Calculated degree of spin polarisation near the Fermi level, net spin moment per atom and density of states near the Fermi level for crystals of three elements

Here are 13 crystals of three elements with their degree of spin polarisation near the Fermi level, net spin moment per atom and density of states near the Fermi level, calculated with LDA (VWN) using FLEUR. These calculations start from structures that had already been relaxed with PBEsol. Only the mean atomic mass is not a result of the calculations, since it follows from the formula.

| crystal | structure | degree of spin polarisation (%) | net moment per atom (μB) | DOS within 0.2 eV of the Fermi level (states/eV per atom) | mean atomic mass (u) |
|---|---|---|---|---|---|
| FeCo6Sb | P4/mmm | 36.7 | 1.14 | 1.52 | 66.4 |
| CoNiPt2 | Pmmm | 39.6 | 0.77 | 1.23 | 126.9 |
| Al3CoPt4 | P3m1 | 25.9 | 0.12 | 0.68 | 115.0 |
| Co5CuAg2 | P3m1 | 61.0 | 0.99 | 0.90 | 71.7 |
| Fe2NiPt | Pmmm | 35.5 | 1.58 | 0.69 | 91.4 |
| Ni2PdPt | Cmmm | 49.4 | 0.43 | 1.74 | 104.7 |
| FeCo2Ni | Pmm2 | 43.2 | 1.52 | 1.06 | 58.1 |
| MnCoO3 | R-3 | 34.0 | 1.07 | 1.12 | 32.4 |
| AlFe3C | Pm-3m | 44.1 | 0.28 | 1.17 | 41.3 |
| NbVO4 | Cmmm | 79.1 | 0.29 | 0.60 | 34.6 |
| NbVO4 | I-4m2 | 89.4 | 0.30 | 0.61 | 34.6 |
| Al2CoNi3 | P4mm | 27.1 | 0.07 | 1.01 | 48.2 |
| V2FeSi | Heusler | 16.9 | 0.43 | 1.28 | 46.5 |

In terms of net spin moment per atom, the range runs from 0.07 μB for Al2CoNi3 up to 1.58 μB for Fe2NiPt. Between the net spin moment per atom and the density of states near the Fermi level there is no clear connection in these results.